**Table of transverse speed of sound and volume per atom for crystals of space group P1 that contain phosphorus**

The transverse speed of sound and volume per atom shown here for 8 crystals of space group P1 that contain phosphorus are calculated values. UPET was used, with PET-MAD-S 1.6 as the method.

| crystal | transverse speed of sound (km/s) | volume per atom (Å³) |
|---|---|---|
| Hg2GeSnBi3P | 1.213 | 32.760 |
| Li2AsPSe4 | 1.910 | 22.348 |
| Zn2Pb2SbAsP2 | 2.062 | 26.561 |
| In10Sb3As6P | 2.067 | 29.932 |
| AlGa2As2P | 3.119 | 21.994 |
| Zn2Si2SbAsP2 | 3.223 | 21.477 |
| Ga2BSbP2 | 3.572 | 19.051 |
| Al7GaP4N4 | 4.989 | 14.822 |

The largest volume per atom in the table is found for Hg2GeSnBi3P (32.760 Å³), the smallest for Al7GaP4N4 (14.822 Å³). In general, the volume per atom is smaller where the transverse speed of sound is higher. In10Sb3As6P and Li2AsPSe4 go against this. Although the transverse speed of sound of In10Sb3As6P (2.067 km/s) is higher than that of Li2AsPSe4 (1.910 km/s), a larger volume per atom is obtained for In10Sb3As6P: 29.932 Å³ against 22.348 Å³. A mean volume per atom of 18.622 Å³ is found for the 3 crystals that contain gallium, compared with 26.616 Å³ for the rest.